This file holds maximum atomic spin moment and formation energy for 11 crystals of space group Immm. The values come from PBEsol calculations run in VASP. Note on mean atomic mass: it is derived from the formula alone.

| crystal | mean atomic mass (u) | max. spin moment of an atom (μB) | formation energy (eV/atom) |
|---|---|---|---|
| Mn5In6Co | 85.2 | 2.867 | 0.1943 |
| VW2N3 | 76.8 | 1.347 | -0.4020 |
| Ta2CrC3 | 75.0 | 2.025 | -0.3703 |
| Co2NiCu2 | 60.7 | 1.547 | 0.0923 |
| BaY2CoO5 | 50.5 | 1.935 | -2.8513 |
| BaY2FeO5 | 50.1 | 2.815 | -2.8723 |
| VWO4 | 49.8 | 1.170 | -2.2620 |
| Sr3Ni2O5 | 46.0 | 0.315 | -2.0877 |
| ScMn2S3 | 41.8 | 4.041 | -0.9937 |
| NbCr4N5 | 37.1 | 2.368 | -0.6632 |
| CrMoB4 | 31.9 | 1.470 | -0.3410 |

In this table, the maximum atomic spin moment says little about the formation energy. Among these crystals, the maximum atomic spin moment of ScMn2S3 is largest, at 4.041 μB. The maximum atomic spin moment of Sr3Ni2O5 is smallest, at 0.315 μB.